Crystals of two elements: elastic constant C12 and elastic constant C11

This table gives the elastic constant C12 and elastic constant C11 of 8 crystals of two elements. The values come from PBE+D3(BJ) calculations run in GPAW. No calculation was needed for the mean atomic mass. The formula determines it.

\begin{tabular}{lrrrr}
\hline
crystal & structure & C12 (GPa) & mean atomic mass (u) & C11 (GPa) \\
\hline
MnCl2 & P4\_2/nmc & 10.3 & 41.95 & 38.1 \\
Ga2S3 & P-3m1 & 52.2 & 47.13 & 153.0 \\
LiI & rock salt & 13.7 & 66.92 & 47.8 \\
WO2 & P6\_3/mmc & 176.2 & 71.95 & 532.6 \\
RuSe2 & Pa-3 & 62.3 & 86.34 & 335.8 \\
GaSb & zinc blende & 37.0 & 95.74 & 79.3 \\
AsI3 & R-3 & 8.5 & 113.91 & 36.4 \\
CdTe & zinc blende & 35.6 & 120.00 & 50.8 \\
\hline
\end{tabular}

Sorted by elastic constant C12, the crystals stand in the same order as sorted by elastic constant C11. There is no exception. The elastic constant C11 ranges from 36.4 GPa for AsI3 to 532.6 GPa for WO2.